Table of maximum gap near the Fermi level and distance to the site's neighbours for point defects in crystals that contain zinc

15 point defects in crystals that contain zinc. Columns: maximum gap near the Fermi level and distance to the site's neighbours. Values calculated with PBEsol, run in VASP.

| crystal | crystal structure | defect | max. gap near the Fermi level (eV) | mean distance to neighbours (Å) |
|---|---|---|---|---|
| MgZn2CdO4 | Amm2 | Mn-doped, cell of 32 atoms | 0.34 | 2.01 |
| Zn3HgSe2S2 | Amm2 | 12.5% Sb | 0.44 | 2.58 |
| Zn2TeS | R3m | 7.14% Ga | 0.80 | 2.62 |
| MgZn5O6 | Cm | In-doped, cell of 36 atoms | 0.81 | 2.09 |
| MgZnCdTe3 | P6_3mc | Cl-doped, cell of 36 atoms | 0.84 | 2.91 |
| ZnGaInTe4 | I-4 | Ag-doped, cell of 35 atoms | 0.89 | 2.74 |
| ZnSiAs2 | I-42d | In-doped, cell of 32 atoms | 0.90 | 2.59 |
| MgZnTe2 | P3m1 | 16.7% As | 1.01 | 2.59 |
| Mg6ZnCdO8 | P4/mmm | P-doped, cell of 32 atoms | 1.08 | 2.56 |
| MgZnSe2 | P3m1 | Ga-doped, cell of 36 atoms | 1.23 | 2.58 |
| MgZnO2 | Pmn2_1 | Ag-doped, +1% biaxial strain in the (001) plane, cell of 32 atoms | 1.25 | 2.20 |
| Zn5Cd3S8 | P3m1 | Mg-doped, cell of 48 atoms | 1.29 | 2.45 |
| ZnS | Imm2 | 12.5% P, +0.75% biaxial strain in the (110) plane | 1.65 | 2.30 |
| ScZnInO4 | R3m | Ga-doped, cell of 28 atoms | 1.76 | 1.91 |
| MgZnS2 | P-4m2 | Cl-doped, +1.5% biaxial strain in the (001) plane, cell of 32 atoms | 2.39 | 2.62 |

Distance to the site's neighbours versus maximum gap near the Fermi level: no discernible pattern. The largest maximum gap near the Fermi level belongs to Cl-doped MgZnS2 (2.39 eV) and the smallest to Mn-doped MgZn2CdO4 (0.34 eV). Zn2TeS with 7.14% Ga and In-doped MgZn5O6 match closely in maximum gap near the Fermi level (0.80 eV vs 0.81 eV) while differing in distance to the site's neighbours (2.62 Å vs 2.09 Å).